Crystals that contain niobium and their calculated Young's modulus, transverse speed of sound, longitudinal speed of sound and effective electron mass

The table below lists the Young's modulus, transverse speed of sound, longitudinal speed of sound and effective electron mass of 18 crystals that contain niobium, calculated with PBE in the unnamed code.

```
crystal     structure  Young's modulus (GPa)  transverse speed of sound (km/s)  longitudinal speed of sound (km/s)  electron mass (mₑ)
TaNb3N4          Pmm2                  569.8                             4.924                                8.06               0.486
Li2NbSbO6         R-3                  237.7                             4.419                                7.38               0.696
Li2TaNbO6        P4/m                  242.5                             4.241                                7.12               0.463
Li2TaNbO6         R-3                  239.2                             4.088                                6.81               0.631
LuNbGe2O8       I-4m2                  207.6                             3.572                                6.79               2.020
TaNbP2O10        P4mm                  145.5                             3.503                                6.11               1.633
Sc2TaNbO8          P2                  179.8                             3.445                                6.77               1.986
NbAlPb2O6        I4mm                  222.4                             3.205                                5.80               0.608
ScNbO4           C2/c                  129.9                             3.112                                6.51               1.501
NaLiTaNbO6         R3                  138.1                             3.093                                5.52               1.449
NaNbO3            R3c                  109.0                             3.063                                5.95               1.073
AgNbO3          Fd-3m                  131.1                             2.960                                5.71               0.429
BaNbSbO6         P312                   90.5                             2.596                                5.03               0.658
NbCu3SeS3         R3m                   60.9                             2.375                                4.03               1.226
Lu2TaNbO8          P2                  112.0                             2.284                                4.29               3.391
NbCu3Se3S         R3m                   57.2                             2.150                                3.64               1.140
Ca2NbBiO6        Amm2                   36.2                             1.904                                4.18               0.938
Sr2NbBiO6        Amm2                   34.5                             1.792                                3.76               1.360
```

- The transverse speed of sound ranges from 1.792 km/s for Sr2NbBiO6 to 4.924 km/s for TaNb3N4.
- There is a general tendency for the longitudinal speed of sound to be higher in crystals whose transverse speed of sound is higher, with some departures.
- This does not hold for TaNbP2O10 and Sc2TaNbO8. Although the transverse speed of sound of TaNbP2O10 is higher (3.503 km/s compared with 3.445 km/s), its longitudinal speed of sound is lower (6.11 km/s compared with 6.77 km/s).